### Table of surface energy, work function and density of states near the Fermi level across films with (010) faces

The following table gives calculated surface energy, work function and density of states near the Fermi level for 17 films with (010) faces. The calculations used PBEsol and were carried out in VASP 6.6.1.

| crystal | crystal structure | film | surface energy (J/m²) | work function (eV) | DOS within 0.2 eV of the Fermi level (states/eV per atom) |
|---|---|---|---|---|---|
| PdPt5Ge3(010) | Amm2 | 17.6 Å | 1.585 | 5.1 | 0.3 |
| HfTi2NbN4(010) | C2/m | 7.6 Å | 2.954 | 3.3 | 0.6 |
| WSiGe(010) | Pmmn | 12.0 Å | 2.226 | 4.5 | 0.6 |
| RuWO4(010) | Cmmm | 10.2 Å | 1.230 | 5.2 | 0.4 |
| LiTi2O4(010) | Imm2 | 4.0 Å | 0.652 | 2.6 | 0.5 |
| Cu3AuSn4(010) | C2/m | 6.3 Å | 0.970 | 4.4 | 0.5 |
| CoNiPt(010) | Imm2 | 8.9 Å | 2.604 | 5.0 | 1.3 |
| FeCo(010) | P2_1/m | 9.9 Å | 2.675 | 4.9 | 1.0 |
| HfTa2V2C5(010) | Immm | 4.4 Å | 1.816 | 3.4 | 0.4 |
| NbW(010) | Cmme | 9.1 Å | 2.955 | 4.7 | 0.9 |
| ZnAl4Ag2Pd(010) | Amm2 | 5.9 Å | 0.956 | 4.4 | 0.3 |
| HfTi(010) | Cm | 7.6 Å | 1.992 | 3.3 | 1.1 |
| Ti3CN2(010) | Cmmm | 6.4 Å | 1.673 | 3.4 | 0.3 |
| ZrHf3CN(010) | Amm2 | 11.3 Å | 2.300 | 3.5 | 0.7 |
| Al2CoPt(010) | Pmc2_1 | 20.6 Å | 2.178 | 4.9 | 0.7 |
| TiB(010) | Pnma | 9.1 Å | 3.486 | 3.9 | 0.6 |
| Nb2W3(010) | Fmmm | 6.8 Å | 3.214 | 4.8 | 1.0 |

Sorting by density of states near the Fermi level and by surface energy gives broadly similar orders, since crystals with a higher density of states near the Fermi level tend to have a higher surface energy. HfTi(010) and TiB(010) go against this tendency. The density of states near the Fermi level of HfTi(010) (1.1 states/eV per atom) is higher than that of TiB(010) (0.6 states/eV per atom), yet its surface energy (1.992 J/m²) is lower than the surface energy of TiB(010) (3.486 J/m²). For the 3 crystals that contain niobium, the mean surface energy comes to 3.041 J/m². For all others it comes to 1.882 J/m². The highest surface energy in the table belongs to TiB(010), and the lowest surface energy belongs to LiTi2O4(010).